**Table of bulk modulus, volume per atom, band gap and density for crystals that contain zinc**

For 7 crystals that contain zinc, bulk modulus, volume per atom, band gap and density were calculated with vdW-DF using SIESTA 5.4.2. The results are given below.

| crystal | bulk modulus (GPa) | volume per atom (Å³) | band gap (eV) | density (g/cm³) |
|---|---|---|---|---|
| ZnO (P4_2/mnm) | 123 | 13.4 | 1.141 | 5.04 |
| ZnO (zinc blende) | 139 | 12.9 | 1.010 | 5.25 |
| ZnO (rock salt) | 167 | 10.5 | 0.963 | 6.43 |
| ZnSiN2 (R3m) | 152 | 11.2 | 0.662 | 4.52 |
| ZnCu (CsCl type) | 84 | 13.8 | 0.000 | 7.77 |
| TaZnO3 (cubic perovskite) | 192 | 12.9 | 0.000 | 7.56 |
| LaZnAg (P-6m2) | 49 | 25.3 | 0.000 | 6.84 |

Crystals with a higher bulk modulus mostly have a smaller volume per atom. TaZnO3 and ZnSiN2 deviate from this tendency. TaZnO3 has the higher bulk modulus of the two (192 GPa against 152 GPa), yet its volume per atom is larger than that of ZnSiN2 (12.9 Å³ against 11.2 Å³).